Calculated surface energy and mean nearest-neighbour distance for films with (110) faces that contain cadmium

Listed below are the surface energy and mean nearest-neighbour distance of 6 films with (110) faces that contain cadmium. All values were calculated with PET-MAD-S 1.6 using UPET.

```
crystal,crystal structure,film,surface energy (J/m²),mean nearest-neighbour distance (Å)
V2Cd2O7(110),C2/m,11.1 Å,0.543,1.80
CdGeAs2(110),I-42d,8.6 Å,0.593,2.46
CdS(110),rock salt,17.2 Å,0.804,2.65
CdAg(110),CsCl type,11.7 Å,0.793,2.89
Li2MgCd(110),Heusler,4.7 Å,0.642,2.92
ScCd(110),CsCl type,12.3 Å,1.241,3.03
```

The surface energy ranges from 0.543 J/m² for V2Cd2O7(110) to 1.241 J/m² for ScCd(110). A tendency is seen for the mean nearest-neighbour distance to be larger in crystals whose surface energy is higher. An exception is CdS(110): its surface energy is higher than that of Li2MgCd(110) (0.804 J/m² against 0.642 J/m²), yet its mean nearest-neighbour distance is smaller (2.65 Å against 2.92 Å).